# Computed density and volume per atom for crystals of space group P-43m that contain germanium

The table below collects the density and volume per atom for 15 crystals of space group P-43m that contain germanium, computed with PBE in VASP. Mean atomic mass is different: there is no calculation behind it, just the chemical formula.

```
crystal   density (g/cm³)  mean atomic mass (u)  volume per atom (Å³)
Ge5Sb                 3.9                  80.8                 34.39
Ge3PS4                2.3                  47.1                 33.70
Ge7I                  4.6                  79.4                 28.49
Ge3S4                 3.0                  49.4                 27.72
Ge7Sn                 5.1                  78.4                 25.51
CaGe4N                3.8                  57.4                 25.09
Ge4Se3                5.1                  75.3                 24.40
SiGe7                 4.7                  67.1                 23.47
TiGe4                 5.1                  67.7                 21.95
Si7Ge                 2.7                  33.7                 20.78
Mn3GeO4               3.1                  37.7                 20.06
Si4Ge3                4.0                  47.2                 19.52
Be4PtGe3              5.0                  56.1                 18.56
LiGe4N3               5.6                  42.4                 12.60
Si3GeC4               3.9                  25.6                 10.91
```

Nothing in the table has a volume per atom above that of Ge5Sb, 34.39 Å³, or below that of Si3GeC4, 10.91 Å³. Broadly, crystals with a larger volume per atom also have a higher mean atomic mass, though not every pair follows this. Take Ge3PS4 and TiGe4, though. The volume per atom of Ge3PS4 is larger, 33.70 Å³ to 21.95 Å³, but its mean atomic mass, at 47.1 u, is lower than the 67.7 u of TiGe4. Split the table into the 4 crystals that contain silicon and the others, and the mean volume per atom is 18.67 Å³ for the first group and 24.77 Å³ for the second. Keep in mind that volumes from PBE are usually a bit larger than measured ones, which makes the densities slightly too low.